# How crystals that contain germanium compare in maximum zone-centre phonon frequency without LO shift, minimum optical phonon frequency and volume per atom

For 9 crystals that contain germanium, we calculated the maximum zone-centre phonon frequency without LO shift, minimum optical phonon frequency and volume per atom. The calculations used PBEsol and were carried out in VASP.

```
crystal             max. phonon at Γ, no LO shift (cm⁻¹)  min. optical phonon at Γ (cm⁻¹)  volume per atom (Å³)
Ge4TeSe2S (Pmmm)                                   181.9                             -119                  22.0
Ge2TeS (R3m)                                       207.8                               47                  22.6
SrCu2Ge2 (I4/mmm)                                  213.8                               50                  18.0
Ti2Pt2SiGe (P-4m2)                                 340.1                              113                  16.9
VSiGe (P4/nmm)                                     375.9                              158                  13.4
Si3Ge (Imm2)                                       488.3                               77                  20.6
NbGe2B (P3m1)                                      534.4                              132                  16.6
RuGeO4 (Cmmm)                                      779.8                              145                  10.0
Si3Ge3N8 (C2)                                      911.6                              179                  10.4
```

Of all the crystals here, Ge2TeS has the largest volume per atom, at 22.6 Å³. RuGeO4 has the smallest, at 10.0 Å³. As a rule, the minimum optical phonon frequency is lower where the volume per atom is larger. Ge2TeS and Ge4TeSe2S go against this tendency. Ge2TeS has the larger volume per atom, 22.6 Å³ against 22.0 Å³. Yet its minimum optical phonon frequency is higher, 47 cm⁻¹ against -119 cm⁻¹. In the table, a negative frequency stands for an imaginary one. An imaginary frequency means the structure is not stable in this form.